### Calculated densities of states near the Fermi level for crystals of space group C2/m

The table lists the densities of states near the Fermi level of 13 crystals of space group C2/m, calculated with PW91 in SIESTA. The crystal structures were relaxed with PBEsol before these calculations. The mean atomic mass was obtained from the formula and is not an output of the runs.

```
crystal    DOS within 0.2 eV of the Fermi level (states/eV per atom)  mean atomic mass (u)
MnAl2B6                                                         0.25                    19
Al2FeB6                                                         0.22                    19
Al2CuB6                                                         0.18                    20
CoNiB2                                                          0.48                    35
Al3Cu4                                                          0.25                    48
FeNiRu2                                                         1.12                    79
CoCuAg2                                                         0.89                    85
Ni3Ag2Sn2                                                       0.61                    90
Zr2V2ReW                                                        0.81                   109
Cu3Au2                                                          0.26                   117
CuIr                                                            1.28                   128
CuAu3Sn4                                                        0.33                   141
PdPt4                                                           1.82                   177
```

Compared pair by pair, the crystal whose mean atomic mass is higher usually has the higher density of states near the Fermi level too. CuAu3Sn4 and FeNiRu2 go against this tendency. CuAu3Sn4 has the higher mean atomic mass (141 u against 79 u), yet its density of states near the Fermi level is lower: 0.33 states/eV per atom against 1.12 states/eV per atom. Of all entries, PdPt4 has the highest density of states near the Fermi level (1.82 states/eV per atom) and Al2CuB6 the lowest density of states near the Fermi level (0.18 states/eV per atom). The 4 crystals that contain aluminium have a mean density of states near the Fermi level of 0.23 states/eV per atom, the others a mean of 0.84 states/eV per atom.